### Table of formation energy, isotopically pure lattice thermal conductivity at 300 K, Poisson's ratio and elastic constant C13 for crystals of space group R-3m that contain sulfur

For 9 crystals of space group R-3m that contain sulfur, the formation energy, isotopically pure lattice thermal conductivity at 300 K, Poisson's ratio and elastic constant C13 were calculated with PBEsol using VASP, and the results are collected in the table below.

```
crystal	formation energy (eV/atom)	lattice thermal conductivity at 300 K, single isotopes (W/(m K))	Poisson's ratio	C13 (GPa)
LiInS2	-0.93	2	0.2264	24.2
RbLaS2	-1.91	3	0.2614	24.3
RbYS2	-1.91	4	0.2436	26.4
NaInS2	-0.91	3	0.2488	26.5
RbLuS2	-1.85	5	0.2377	27.2
RbBiS2	-0.81	2	0.2614	27.7
RbScS2	-1.77	4	0.2430	29.4
InTlS2	-0.54	1	0.3016	38.5
Mg2SeS	-1.37	6	0.2213	39.5
```

The isotopically pure lattice thermal conductivity at 300 K and the Poisson's ratio broadly move in opposite directions: crystals with a higher isotopically pure lattice thermal conductivity at 300 K mostly show a lower Poisson's ratio. RbYS2 and LiInS2 go against this tendency. RbYS2 has the higher isotopically pure lattice thermal conductivity at 300 K (4 W/(m K) against 2 W/(m K)), yet its Poisson's ratio is higher (0.2436 against 0.2264).